**A table of defect formation energy and density of states near the Fermi level for point defects in crystals that contain zirconium**

The defect formation energy and density of states near the Fermi level of 8 point defects in crystals that contain zirconium fill the table below. None of these numbers is measured. GPAW 26.7.0 computes them all with PBE+D3(BJ).

```
crystal    crystal structure                                                                   defect  defect formation energy (eV)  DOS within 0.4 eV of the Fermi level (states/eV per atom)
ZrSe3                 P2_1/m                               Se vacancy (site 2 of 3), cell of 31 atoms                        −0.686                                                      0.116
ZrTiSe2S2              P-3m1                                             Ti vacancy, cell of 23 atoms                         7.230                                                      0.452
ZrTe2              CdI2 type  Te vacancy, −0.75% biaxial strain in the (0001) plane, cell of 26 atoms                         1.532                                                      0.445
Zr2SeS3                 P3m1                                        Zr interstitial, cell of 25 atoms                        −4.431                                                      0.470
ZrHfTe2S2                 Pm                               Hf vacancy (site 2 of 2), cell of 23 atoms                         4.789                                                      0.306
ZrMoS4                  Pmma                      S vacancy (next to 1 Mo and 2 Zr), cell of 23 atoms                         2.419                                                      0.501
ZrHfTeS3                P3m1                                S vacancy (site 1 of 3), cell of 23 atoms                         4.468                                                      0.412
ZrSnTe2S2               P3m1                        Sn-on-S antisite (next to 3 Zr), cell of 24 atoms                         2.737                                                      0.458
```

No crystal here has a density of states near the Fermi level above that of the S vacancy in ZrMoS4, 0.501 states/eV per atom, and none falls below that of the Se vacancy in ZrSe3, 0.116 states/eV per atom. Knowing the defect formation energy of a crystal here tells us little about its density of states near the Fermi level.